The band gap, lattice parameter b, formation energy and lattice parameter a of 6 crystals of space group Cm are given below. These values come from calculations with optB88-vdW in VASP.

```
crystal    band gap (eV)  b (Å)  formation energy (eV/atom)   a (Å)
InBN2               0.82  2.992                      −0.047  11.182
AlIn2BN4            0.59  3.203                      −0.374  11.455
InAlN2              1.17  3.323                      −0.779  12.209
Si2Ge7Sn3           0.00  4.175                       0.094  15.682
Ge7Sn3C2            0.00  3.363                       0.430  16.149
Ge7Sn3Pb2           0.00  4.384                       0.162  16.413
```

- Compare any two crystals in the table. In most cases, the one with the larger band gap has the lower formation energy.
- An example against the trend is InBN2 compared with AlIn2BN4. With 0.82 eV against 0.59 eV, InBN2 has the larger band gap. Its formation energy, however, is higher: −0.047 eV/atom against −0.374 eV/atom.
- Split the table into two groups. The 3 crystals that contain indium have a mean formation energy of −0.400 eV/atom. The others have a mean of 0.229 eV/atom.